Calculated minimum direct gap, lattice parameter a and effective electron mass of crystals of space group P-42m that contain sulfur

Below are 9 crystals of space group P-42m that contain sulfur with their minimum direct gap, lattice parameter a and effective electron mass, each calculated with PBE using VASP 6.6.1.

| crystal | minimum direct gap (eV) | a (Å) | electron mass (mₑ) |
|---|---|---|---|
| CaBe6CdS8 | 3.015 | 5.205 | 0.58 |
| CaCdSn6S8 | 0.454 | 6.426 | 0.54 |
| Zr3HfS8 | 0.948 | 6.278 | 0.48 |
| Zr2HfGeS8 | 0.771 | 6.230 | 0.37 |
| Zn6BeCdS8 | 2.082 | 5.429 | 0.19 |
| CaZn6CdS8 | 1.869 | 5.612 | 0.18 |
| MgZn6CdS8 | 1.952 | 5.538 | 0.18 |
| Ga2HgS4 | 1.221 | 5.281 | 0.16 |
| In2HgS4 | 1.056 | 5.653 | 0.16 |

At 6.426 Å, the lattice parameter a of CaCdSn6S8 is the largest in the table. The smallest lattice parameter a belongs to CaBe6CdS8, with 5.205 Å. Crystals with a larger minimum direct gap tend to have a smaller lattice parameter a, though not in every case. Compared with Ga2HgS4, MgZn6CdS8 has a larger minimum direct gap (1.952 eV against 1.221 eV) and still a lattice parameter a that is larger (5.538 Å against 5.281 Å).